The following table holds the work function and density of states near the Fermi level of 11 films with (110) faces. The values come from calculations in VASP 6.6.1 with PBEsol. The crystal structures were relaxed beforehand with PBE.

| crystal | crystal structure | film | work function (eV) | DOS within 0.2 eV of the Fermi level (states/eV per atom) |
|---|---|---|---|---|
| VNi2(110) | Immm | 10.3 Å | 4.95 | 0.986 |
| Mo(110) | bcc | 11.2 Å | 4.60 | 0.836 |
| BeFeNi2(110) | P4/mmm | 7.2 Å | 4.86 | 0.777 |
| TiRu(110) | CsCl type | 8.7 Å | 4.67 | 0.728 |
| PtW(110) | P4/mmm | 11.6 Å | 4.78 | 0.900 |
| Sc2BC2(110) | – | 9 Å, Sc at the surface | 3.37 | 0.315 |
| NiSiGe(110) | half-Heusler | 5.9 Å | 4.90 | 0.557 |
| LiMgHgPd(110) | F-43m | 6.9 Å | 3.98 | 0.503 |
| TiC(110) | rock salt | 15.3 Å | 3.99 | 0.335 |
| Pd(110) | fcc | 7.0 Å | 4.89 | 2.347 |
| InSn(110) | P4/mmm | 9.4 Å | 4.14 | 0.597 |

The density of states near the Fermi level is highest for Pd(110), at 2.347 states/eV per atom, and lowest for Sc2BC2(110), at 0.315 states/eV per atom. Crystals with a larger work function tend to have a higher density of states near the Fermi level. The tendency does not hold for NiSiGe(110) compared with Mo(110). Although the work function of NiSiGe(110) is larger, at 4.90 eV against 4.60 eV, its density of states near the Fermi level of 0.557 states/eV per atom is lower than the 0.836 states/eV per atom of Mo(110).